Computed volume per atom and density across crystals of space group Pmm2

Using SIESTA with LDA, we computed the volume per atom and density for a set of 9 crystals of space group Pmm2, listed in the table that follows. Mean atomic masses are included for reference. They come from the formulas, not from the calculations.

```
crystal     mean atomic mass (u)  volume per atom (Å³)  density (g/cm³)
HfTi3V2N6                  42.33                 9.270             7.58
TiNbVMoSi4                 50.00                14.169             5.86
InCuSn2O6                  51.18                13.739             6.19
ZnBeTeSe                   70.24                21.391             5.45
Al3Ga3Sb5N                 76.08                25.001             5.05
LiZr2BiSe6                 87.22                28.178             5.14
Pd8SiGe3                   91.44                14.146            10.73
GaIn3SbAs3                 95.09                27.977             5.64
GaInSbAs                   95.31                28.040             5.64
```

Crystals with a larger volume per atom mostly have a lower density, though the trend is not strict. Not every crystal fits, though. GaInSbAs has a volume per atom of 28.040 Å³ against 25.001 Å³ for Al3Ga3Sb5N, but its density, at 5.64 g/cm³, is higher than the 5.05 g/cm³ of Al3Ga3Sb5N. The mean atomic mass of GaInSbAs is 95.31 u, compared with 76.08 u for Al3Ga3Sb5N. That heavier average is why GaInSbAs ends up denser, despite its larger volume per atom. A nearly equal volume per atom, 14.169 Å³ for TiNbVMoSi4 and 14.146 Å³ for Pd8SiGe3, does not mean a similar density: here it is 5.86 g/cm³ against 10.73 g/cm³. Among these crystals, Pd8SiGe3 has the highest density, at 10.73 g/cm³, while Al3Ga3Sb5N has the lowest density, at 5.05 g/cm³.